# Results for crystals with the bcc structure: density and volume per atom

Calculations with BLYP+D3(BJ) in VASP yield the density and volume per atom of 9 crystals with the bcc structure, which the table collects.

```
crystal  density (g/cm³)  volume per atom (Å³)
Ca                  1.80                  37.0
Be                  2.19                   6.8
Ti                  5.20                  15.3
Zn                  7.42                  14.6
Sb                  7.49                  27.0
Fe                  8.36                  11.1
Pd                 11.82                  14.9
Ta                 17.12                  17.6
Au                 18.38                  17.8
```

Between density and volume per atom, the values in the table reveal no clear connection. The density of a crystal follows from two quantities, the mean atomic mass and the volume per atom, as their quotient. Expressed in u and Å³, this quotient is multiplied by 1.6605 to obtain g/cm³. With 37.0 Å³, Ca has the largest volume per atom of all, while the volume per atom of Be, 6.8 Å³, is the smallest in the table. A nearly equal density, 7.42 g/cm³ for Zn and 7.49 g/cm³ for Sb, does not mean a similar volume per atom. The values are 14.6 Å³ and 27.0 Å³.